Calculations with PBE, performed in VASP, provide the volume per atom and density of 16 crystals that contain tantalum, which are shown in the table. The column for mean atomic mass comes from the chemical formula alone and not from the calculations.

| crystal | structure | volume per atom (Å³) | density (g/cm³) | mean atomic mass (u) |
|---|---|---|---|---|
| TaBr5 | P6/mmm | 32.50 | 4.9 | 96.75 |
| Sc4Ta | Im-3m | 27.62 | 4.3 | 72.15 |
| LuTa2 | P6/mmm | 21.69 | 13.7 | 178.96 |
| TaPtSe4 | F-43m | 19.41 | 9.9 | 115.32 |
| Ta2Ag | cubic Laves | 19.24 | 13.5 | 156.59 |
| TaWSi4 | P-6m2 | 18.56 | 7.1 | 79.52 |
| Na2Ta2AlSi | P4mm | 18.51 | 6.9 | 77.16 |
| TiTa2 | Immm | 18.09 | 12.5 | 136.59 |
| Ta3Se | Cu3Au type | 17.72 | 14.6 | 155.46 |
| Ta3Cr | Cu3Au type | 17.71 | 13.9 | 148.71 |
| TaSi | rock salt | 17.08 | 10.2 | 104.52 |
| Li2Ta | P6/mmm | 13.84 | 7.8 | 64.94 |
| Ta2SiO3 | Cmmm | 13.32 | 9.1 | 73.00 |
| TaPbO4 | F-43m | 11.65 | 10.7 | 75.36 |
| ScTa2N3 | P-3m1 | 10.95 | 11.3 | 74.81 |
| TaAl3N4 | P1 | 9.41 | 7.0 | 39.74 |

- A higher mean atomic mass usually goes together with a higher density in this table.
- A case that does not fit is that of TaBr5 and Ta2SiO3. The mean atomic mass is 96.75 u for TaBr5 and 73.00 u for Ta2SiO3, and the density is 4.9 g/cm³ and 9.1 g/cm³, so the crystal with the higher mean atomic mass here has the lower density.
- Although its atoms are heavier, TaBr5 is the less dense of the two because they take up more room, with a volume per atom of 32.50 Å³ compared with 13.32 Å³ for Ta2SiO3.
- Likewise, TaPtSe4 has a higher mean atomic mass than ScTa2N3 (115.32 u and 74.81 u, respectively), and yet its density is lower, with 9.9 g/cm³ compared with 11.3 g/cm³.
- Despite its heavier atoms, TaPtSe4 has the lower density. Each atom of TaPtSe4 takes up 19.41 Å³, while each atom of ScTa2N3 takes up 10.95 Å³, and this difference accounts for the result.
- The crystals Sc4Ta and Ta2SiO3 have nearly the same mean atomic mass (72.15 u and 73.00 u), but clearly different values of density (4.3 g/cm³ and 9.1 g/cm³).